This brief collects calculated values of density and Drude plasma energy for 9 crystals of space group Cmmm. All calculations were done with r2SCAN in the unnamed code.

```json
[
  {"crystal": "V5Al", "density (g/cm³)": 5.74, "Drude plasma energy (eV)": 3.8},
  {"crystal": "In3CoNi2", "density (g/cm³)": 8.50, "Drude plasma energy (eV)": 4.6},
  {"crystal": "TiCo2Mo", "density (g/cm³)": 8.55, "Drude plasma energy (eV)": 5.6},
  {"crystal": "Nb3Ag", "density (g/cm³)": 9.04, "Drude plasma energy (eV)": 5.6},
  {"crystal": "Nb3Pd", "density (g/cm³)": 9.36, "Drude plasma energy (eV)": 6.0},
  {"crystal": "TiTaMo4", "density (g/cm³)": 10.59, "Drude plasma energy (eV)": 6.4},
  {"crystal": "Hf2NbN", "density (g/cm³)": 11.73, "Drude plasma energy (eV)": 3.9},
  {"crystal": "Co2WMo", "density (g/cm³)": 12.94, "Drude plasma energy (eV)": 6.6},
  {"crystal": "TiTa3", "density (g/cm³)": 13.78, "Drude plasma energy (eV)": 6.4}
]
```

At 13.78 g/cm³, the density of TiTa3 is the highest in the set. At the other end is V5Al, with 5.74 g/cm³. On the whole, the Drude plasma energy and the density rise together: a higher Drude plasma energy mostly goes with a higher density. The trend does not hold for TiCo2Mo and Hf2NbN. Although TiCo2Mo has a higher Drude plasma energy (5.6 eV versus 3.9 eV), its density is lower, at 8.55 g/cm³ compared with 11.73 g/cm³.